Crystals of three elements compared by refractive index at 193 nm, minimum direct gap and reflectance at 589 nm

Calculated values only: refractive index at 193 nm, minimum direct gap and reflectance at 589 nm of 6 crystals of three elements, obtained with Elk at the LDA level. Geometries come from an earlier relaxation with HSE06.

| crystal | structure | refractive index at 193 nm | minimum direct gap (eV) | reflectance at 589 nm (%) |
|---|---|---|---|---|
| Ba2SnO4 | I4/mmm | 2.319 | 3.1 | 14.4 |
| MgSiO3 | R-3 | 2.138 | 6.3 | 8.3 |
| CaAg2S2 | P-3m1 | 1.944 | 0.6 | 25.3 |
| RbCdF3 | cubic perovskite | 1.665 | 4.3 | 5.5 |
| NaCdF3 | cubic perovskite | 1.372 | 4.1 | 4.5 |
| Ge3PbTe4 | R3m | 0.793 | 0.7 | 62.2 |

A higher reflectance at 589 nm tends to come with a smaller minimum direct gap in this set. Compare MgSiO3 with NaCdF3. The reflectance at 589 nm of MgSiO3 is 8.3 %, that of NaCdF3 4.5 %, and yet the minimum direct gap of MgSiO3 (6.3 eV) is larger than that of NaCdF3 (4.1 eV). The minimum direct gap ranges from 0.6 eV for CaAg2S2 to 6.3 eV for MgSiO3.